The table lists the band gap and ionisation energy of 9 films that contain arsenic, all calculated with r2SCAN in the unnamed code.

| crystal | crystal structure | film | band gap (eV) | ionisation energy (eV) |
|---|---|---|---|---|
| Ga2BSbAs2(11-20) | P3m1 | 7.8 Å | 0.9 | 5.082 |
| Cd2Ge2As3N(110) | – | 8 Å, N at the surface | 0.8 | 5.097 |
| Zn2CuAs2O8(001) | P-1 | 12.6 Å | 1.7 | 7.736 |
| In3AsP2(100) | Imm2 | 4.2 Å | 2.0 | 5.510 |
| Ga4BSb2As3(11-20) | R3m | 8.0 Å | 0.8 | 4.935 |
| CoAs2O6(10-11) | P-31m | 9.1 Å | 1.5 | 6.710 |
| Al3As2P(11-20) | P3m1 | 8.0 Å | 1.6 | 5.762 |
| CdGeAs2(110) | I-42d | 16.8 Å | 0.8 | 5.189 |
| AlInBAs3(100) | Imm2 | 7.6 Å | 0.2 | 4.600 |

Crystals with a higher ionisation energy mostly have a larger band gap as well. The tendency does not hold for CoAs2O6(10-11) and In3AsP2(100). The ionisation energy of CoAs2O6(10-11) is higher (6.710 eV against 5.510 eV), but its band gap is smaller (1.5 eV against 2.0 eV). The band gap ranges from 0.2 eV for AlInBAs3(100) to 2.0 eV for In3AsP2(100). Averaged over the 3 crystals that contain boron, the band gap is 0.6 eV. For the remaining crystals it is 1.4 eV.